Calculated effective hole mass and static permittivity for crystals that contain tungsten

We calculated the effective hole mass and static permittivity of 13 crystals that contain tungsten with PBE+D3(BJ), using the unnamed code, and collected the results in the table below.

| crystal | hole mass (mₑ) | static relative permittivity |
|---|---|---|
| WS2 (R3m) | 0.62 | 12 |
| WS2 (P6_3/mmc) | 0.63 | 12 |
| W3MoS8 (P-6m2) | 0.67 | 12 |
| WMoS4 (P-6m2) | 0.68 | 12 |
| WMo3S8 (Cm) | 0.68 | 13 |
| W2SeS3 (P3m1) | 0.68 | 12 |
| WMo3S8 (Pmm2) | 0.70 | 13 |
| WSeS (P6_3mc) | 0.71 | 13 |
| WMoSeS3 (P3m1) | 0.73 | 13 |
| WSeS (P-3m1) | 0.75 | 13 |
| WMoSe2S2 (P3m1) | 0.76 | 13 |
| WSe2 (P6_3/mmc) | 0.83 | 13 |
| WTeSe (P6_3mc) | 0.95 | 16 |

The effective hole mass tended to rise with the static permittivity.